The ionisation energy, electron affinity, band gap and mean nearest-neighbour distance of 15 films that contain sulfur were calculated with PBE in CP2K and are tabulated below.

| crystal | crystal structure | film | ionisation energy (eV) | electron affinity (eV) | band gap (eV) | mean nearest-neighbour distance (Å) |
|---|---|---|---|---|---|---|
| Si5S2O8(001) | – | 9 Å, S at the surface | 6.88 | 3.54 | 3.34 | 1.67 |
| ZnCdSeS(11-20) | P3m1 | 4.1 Å | 6.17 | 3.64 | 2.53 | 2.37 |
| AgGaS2(110) | I-42d | 4.1 Å | 6.23 | 3.77 | 2.47 | 2.29 |
| BaS(110) | rock salt | 20.2 Å | 3.70 | 1.81 | 1.89 | 3.16 |
| BaSnS2(010) | – | 12 Å, Ba at the surface | 3.79 | 1.96 | 1.82 | 2.73 |
| BaCaSn2S4(010) | – | 12 Å, Ca at the surface | 4.49 | 2.71 | 1.78 | 2.70 |
| Hf3S2O4(001) | – | 8 Å, S at the surface | 6.76 | 5.02 | 1.75 | 2.12 |
| SnPbSeS(11-20) | R3m | 4.3 Å | 4.75 | 3.34 | 1.41 | 2.72 |
| Zr3S2O4(100) | – | 7 Å, S at the surface | 6.66 | 5.26 | 1.40 | 2.15 |
| SnS(010) | Pnma | 8.1 Å | 5.16 | 4.06 | 1.10 | 2.58 |
| Pb3Se2S(001) | Immm | 13.0 Å | 4.68 | 3.72 | 0.97 | 2.87 |
| PtSnS(001) | P2_13 | 9.2 Å | 5.18 | 4.63 | 0.55 | 2.44 |
| CoSbS(100) | Pmn2_1 | 3.6 Å | 4.72 | 4.49 | 0.23 | 2.27 |
| Rh4Ir2S9(0001) | – | 8 Å, Ir at the surface | 5.21 | 5.05 | 0.16 | 2.28 |
| Al2CS(11-20) | R3m | 5.2 Å | 4.49 | 4.45 | 0.00 | 2.00 |

In most cases the mean nearest-neighbour distance is smaller where the ionisation energy is higher. ZnCdSeS(11-20) departs from this: its ionisation energy is higher than that of Al2CS(11-20) (6.17 eV against 4.49 eV), yet its mean nearest-neighbour distance is larger (2.37 Å against 2.00 Å). The comparison of PtSnS(001) with CoSbS(100) also runs counter to the tendency. The ionisation energy of PtSnS(001) is higher (5.18 eV against 4.72 eV), while its mean nearest-neighbour distance (2.44 Å) is larger than that of CoSbS(100) (2.27 Å). The largest mean nearest-neighbour distance, 3.16 Å, belongs to BaS(110), the smallest, 1.67 Å, to Si5S2O8(001). The ionisation energy of Pb3Se2S(001) (4.68 eV) is close to that of CoSbS(100) (4.72 eV), while the mean nearest-neighbour distance is 2.87 Å and 2.27 Å respectively.